This table covers 19 films with (11-20) faces. For each one it gives the mean nearest-neighbour distance and surface energy. We calculated these with PET-MAD-S 1.6+D3(BJ), using UPET 0.3.1.

| crystal | crystal structure | film | mean nearest-neighbour distance (Å) | surface energy (J/m²) |
|---|---|---|---|---|
| MgCd2O3(11-20) | P3m1 | 8.7 Å | 2.03 | 1.137 |
| SrMg2Bi2(11-20) | P-3m1 | 4.8 Å | 2.94 | 0.650 |
| ZnAlPS(11-20) | R3m | 5.7 Å | 2.27 | 0.982 |
| InAlSb2(11-20) | R3m | 4.5 Å | 2.66 | 0.561 |
| GaIn2SbAs2(11-20) | P3m1 | 8.8 Å | 2.56 | 0.680 |
| Al2InBP4(11-20) | P3m1 | 5.6 Å | 2.21 | 0.772 |
| Na6BiSb(11-20) | P-6m2 | 13.4 Å | 3.06 | 0.528 |
| Al2SbAs(11-20) | R3m | 14.6 Å | 2.50 | 0.790 |
| AlIn4Sb2P3(11-20) | R3m | 8.6 Å | 2.53 | 0.690 |
| GaInN2(11-20) | P3m1 | 10.1 Å | 1.96 | 1.595 |
| Al2SbP(11-20) | R3m | 10.3 Å | 2.42 | 0.771 |
| K5Br2Cl3(11-20) | R-3m | 6.8 Å | 3.12 | 0.369 |
| SrIn2P2(11-20) | P6_3/mmc | 4.1 Å | 2.58 | 0.774 |
| NaSnN(11-20) | P6_3mc | 10.0 Å | 2.18 | 0.987 |
| ZnCd2Te3(11-20) | P3m1 | 9.2 Å | 2.69 | 0.385 |
| Al3GaSb4(11-20) | R3m | 11.0 Å | 2.64 | 0.764 |
| ZnS(11-20) | wurtzite | 9.5 Å | 2.28 | 0.661 |
| Ga2InSbAs2(11-20) | P3m1 | 8.5 Å | 2.52 | 0.580 |
| Na2PdC2(11-20) | P-3m1 | 6.7 Å | 1.89 | 0.637 |

There is a trend in the table. Crystals with a larger mean nearest-neighbour distance tend to have a lower surface energy. The trend does not hold for Al2SbAs(11-20) and Na2PdC2(11-20). Al2SbAs(11-20) has a mean nearest-neighbour distance of 2.50 Å and Na2PdC2(11-20) one of 1.89 Å. Still, the surface energy of Al2SbAs(11-20) is higher: 0.790 J/m² against 0.637 J/m². The highest surface energy belongs to GaInN2(11-20), with 1.595 J/m². The lowest surface energy belongs to K5Br2Cl3(11-20), with 0.369 J/m².